Results for point defects in crystals that contain oxygen: outward shift of the neighbours, defect formation energy and maximum shift of a host atom

The outward shift of the neighbours, defect formation energy and maximum shift of a host atom shown here for 10 point defects in crystals that contain oxygen come from PBEsol calculations run in VASP.

| crystal | crystal structure | defect | mean outward shift of neighbours (Å) | defect formation energy (eV) | max. shift of a host atom (Å) |
|---|---|---|---|---|---|
| Na2AlGaO4 | C2/m | Ga-on-Al antisite, cell of 32 atoms | 0.1 | 2.82 | 0.1 |
| Ba2TiMoO6 | P4/mmm | Ti-on-Ba antisite, cell of 30 atoms | 0.0 | 3.42 | 0.3 |
| Ta2Cd2O7 | Fd-3m | O vacancy (4-fold site), cell of 43 atoms | 0.0 | 3.72 | 0.0 |
| SiGeSn2O8 | Cmmm | O vacancy (next to 1 Ge, 1 Si and 1 Sn), cell of 23 atoms | -0.2 | 3.74 | 0.8 |
| Sc2CO | R-3m | O vacancy, cell of 27 atoms | 0.1 | 6.51 | 0.1 |
| Li2NbBiO6 | R3 | Bi vacancy, cell of 39 atoms | 0.3 | 8.60 | 0.6 |
| CaH2CClO3 | C2/m | Cl-on-Ca antisite, cell of 32 atoms | 0.1 | 10.26 | 0.5 |
| Ba2TaAlO6 | Fm-3m | Al vacancy, cell of 39 atoms | 0.1 | 12.15 | 0.1 |
| MgScGaO4 | R3m | Sc vacancy, cell of 27 atoms | 0.3 | 13.68 | 0.4 |
| Rb2Hf2O5 | P4/mmm | Hf vacancy, cell of 35 atoms | 0.2 | 14.51 | 0.5 |

The outward shift of the neighbours and the defect formation energy mostly move together, so a larger outward shift of the neighbours usually means a higher defect formation energy. The Ga-on-Al antisite in Na2AlGaO4 and the O vacancy in SiGeSn2O8 go against the trend. With 0.1 Å against -0.2 Å, the Ga-on-Al antisite in Na2AlGaO4 has the larger outward shift of the neighbours, yet its defect formation energy of 2.82 eV is lower than the 3.74 eV of the O vacancy in SiGeSn2O8. The defect formation energy ranges from 2.82 eV for the Ga-on-Al antisite in Na2AlGaO4 up to 14.51 eV for the Hf vacancy in Rb2Hf2O5. The defect energies are for neutral defects, with atoms taken from or given to the pure elements.